## Volume per atom, minimum direct gap and lattice parameter b across a set of crystals of space group C2/m that contain sulfur

For 9 crystals of space group C2/m that contain sulfur, the table gives the volume per atom, minimum direct gap and lattice parameter b obtained from LDA calculations in CP2K. Mean atomic masses in the table follow directly from the formulas and are not results of the calculations. With LDA, calculated volumes tend to be slightly too small, so the densities come out slightly too high.

| crystal | volume per atom (Å³) | minimum direct gap (eV) | mean atomic mass (u) | b (Å) |
|---|---|---|---|---|
| CdSn2PbS4 | 22.69 | 0.5 | 85.7 | 4.014 |
| MoSeS | 18.38 | 1.4 | 69.0 | 3.196 |
| BiS2 | 22.87 | 1.1 | 91.0 | 3.980 |
| Ca5SeS4 | 22.41 | 2.6 | 40.8 | 3.987 |
| Mo2SeS3 | 17.62 | 1.4 | 61.2 | 3.163 |
| BiSbS3 | 23.22 | 0.2 | 85.4 | 3.831 |
| Pb5Te4S | 30.33 | 0.5 | 157.8 | 4.411 |
| Zr3Se2S4 | 21.97 | 0.6 | 62.2 | 3.628 |
| Sb2S3 | 22.87 | 0.4 | 67.9 | 3.788 |

Where the volume per atom is larger, the minimum direct gap is usually smaller. Compare BiS2 and CdSn2PbS4. Although the volume per atom of BiS2 is larger (22.87 Å³ against 22.69 Å³), its minimum direct gap (1.1 eV) is larger than the 0.5 eV of CdSn2PbS4.